The table below lists 10 point defects in crystals that contain selenium with their gap between filled and empty levels and maximum atomic spin moment, all calculated with PBEsol in VASP 6.6.1. The crystal structures were relaxed with PBE beforehand, and these calculations use those geometries.

| crystal | crystal structure | defect | gap between filled and empty levels (eV) | max. spin moment of an atom (μB) |
|---|---|---|---|---|
| LiInSe2 | Pna2_1 | In vacancy, cell of 31 atoms | 0.08 | 0.25 |
| PtSn2Se2S4 | – | Sb-doped, sheet, cell of 27 atoms | 0.00 | 0.13 |
| Sb2Se3 | – | 6.25% Ge, sheet | 0.09 | 0.16 |
| Ga2TeSe | – | Ga-on-Se antisite, sheet, cell of 36 atoms | 0.00 | 0.14 |
| Cd3SeS2 | P3m1 | Cd interstitial, cell of 25 atoms | 0.00 | 0.00 |
| Zn4SeS3 | P3m1 | Zn vacancy (site 2 of 4), cell of 31 atoms | 0.00 | 0.00 |
| MoSe2 | – | Mo-on-Se antisite, sheet, cell of 36 atoms | 0.19 | 1.62 |
| W2MoSeS5 | – | Br-doped, sheet, cell of 27 atoms | 0.11 | 0.36 |
| Na2SeO4 | Fddd | Se vacancy, cell of 27 atoms | 1.91 | 1.23 |
| ZnCdTeSe | R3m | Cd vacancy, cell of 27 atoms | 0.00 | 0.00 |

There is a tendency for the maximum atomic spin moment to be larger where the gap between filled and empty levels is larger. Compare Sb2Se3 with 6.25% Ge with the In vacancy in LiInSe2: at 0.09 eV against 0.08 eV, the gap between filled and empty levels of Sb2Se3 with 6.25% Ge is larger, while its maximum atomic spin moment of 0.16 μB is smaller than the 0.25 μB of the In vacancy in LiInSe2.